The minimum direct gap and formation energy of crystals of space group Fd-3m

The following table summarises calculated minimum direct gap and formation energy for 13 crystals of space group Fd-3m, obtained with r2SCAN in GPAW 26.7.0. The mean atomic mass given in the table is not a calculated result but follows directly from the chemical formula.

| crystal | minimum direct gap (eV) | formation energy (eV/atom) | mean atomic mass (u) |
|---|---|---|---|
| Y2Si2O7 | 5.7 | -3.33 | 31.45 |
| Sc2Si2O7 | 4.4 | -3.34 | 23.46 |
| Sc2Sn2O7 | 3.6 | -2.67 | 39.94 |
| Y2Ti2O7 | 3.3 | -3.65 | 35.05 |
| La2Ti2O7 | 3.3 | -3.56 | 44.14 |
| Sc2Ti2O7 | 2.8 | -3.48 | 27.06 |
| Ge3N4 | 2.7 | -0.06 | 39.13 |
| Sc2Zr2O7 | 2.4 | -3.56 | 34.94 |
| SnS2 | 1.6 | -0.52 | 60.94 |
| Cu2O | 1.3 | -0.24 | 47.70 |
| Sn3N4 | 0.9 | 0.07 | 58.88 |
| SnSe2 | 0.8 | -0.42 | 92.22 |
| Os2Sb2O7 | 0.3 | -1.07 | 66.91 |

On the whole, the minimum direct gap runs against the mean atomic mass, with crystals of higher mean atomic mass mostly showing a smaller minimum direct gap. A counterexample is provided by La2Ti2O7, whose mean atomic mass of 44.14 u is higher than the 34.94 u of Sc2Zr2O7, while its minimum direct gap of 3.3 eV is larger than that of Sc2Zr2O7, which is 2.4 eV. The same kind of departure appears for Sc2Sn2O7 and Sc2Ti2O7. The mean atomic mass is higher for Sc2Sn2O7 than for Sc2Ti2O7 (39.94 u and 27.06 u), and yet the minimum direct gap of Sc2Sn2O7 is larger (3.6 eV, compared with 2.8 eV). The minimum direct gap ranges from 0.3 eV for Os2Sb2O7 to 5.7 eV for Y2Si2O7. The 9 crystals that contain oxygen have a mean minimum direct gap of 3.0 eV, while the mean for the remaining crystals is 1.5 eV.